We calculated the minimum direct gaps of 10 crystals of two elements with PBE+D3. The runs were done in PySCF 2.15.1. The table below collects the results. Before computing these properties, we relaxed each structure with PBEsol. The calculations do not produce the mean atomic mass. We obtain it from the formula of each crystal.

\begin{tabular}{lrrr}
\hline
crystal & structure & mean atomic mass (u) & minimum direct gap (eV) \\
\hline
SiO2 & P3\_221 & 20.0 & 7.079 \\
SiO2 & P4\_12\_12 & 20.0 & 6.925 \\
LiCl & rock salt & 21.2 & 6.546 \\
LiI & rock salt & 66.9 & 4.488 \\
ZnS & wurtzite & 48.7 & 2.269 \\
BaH2 & fluorite & 46.4 & 1.989 \\
BaTe & rock salt & 132.5 & 1.905 \\
InP & wurtzite & 72.9 & 0.710 \\
Sn3N4 & P31c & 58.9 & 0.493 \\
SiSn & P6\_3/mmc & 73.4 & 0.418 \\
\hline
\end{tabular}

In most cases, the crystals with a higher mean atomic mass have a smaller minimum direct gap. The trend does not hold for LiI and BaH2. LiI has a mean atomic mass of 66.9 u, which is higher than the 46.4 u of BaH2. Its minimum direct gap of 4.488 eV is still larger than the 1.989 eV of BaH2. SiO2 (P3_221) has the largest minimum direct gap in the table, at 7.079 eV. SiSn has the smallest, at 0.418 eV.